For 7 crystals that contain fluorine we calculated the band gap and refractive index with PBE in VASP 6.6.1, and the results are gathered in the table below. These calculations start from structures that had already been relaxed with PBEsol.

```
crystal,band gap (eV),long-wavelength refractive index
BeF2 (P3_121),8.398,1.34
KMgF3 (cubic perovskite),7.308,1.44
SrCaF4 (P4/nmm),7.122,1.51
BaSrF4 (P4/nmm),6.818,1.53
PbClF (P4/nmm),3.487,2.14
CdF2 (P3_121),2.253,1.74
SrZnNF (P4/nmm),1.434,2.34
```

There is a general tendency for the band gap to be smaller in crystals whose refractive index is higher, with some exceptions. One exception to this is PbClF, which has a higher refractive index than CdF2 (2.14 against 1.74), yet its band gap of 3.487 eV is larger than the 2.253 eV of CdF2. Looking at the refractive index, the values span from 1.34 for BeF2 to 2.34 for SrZnNF.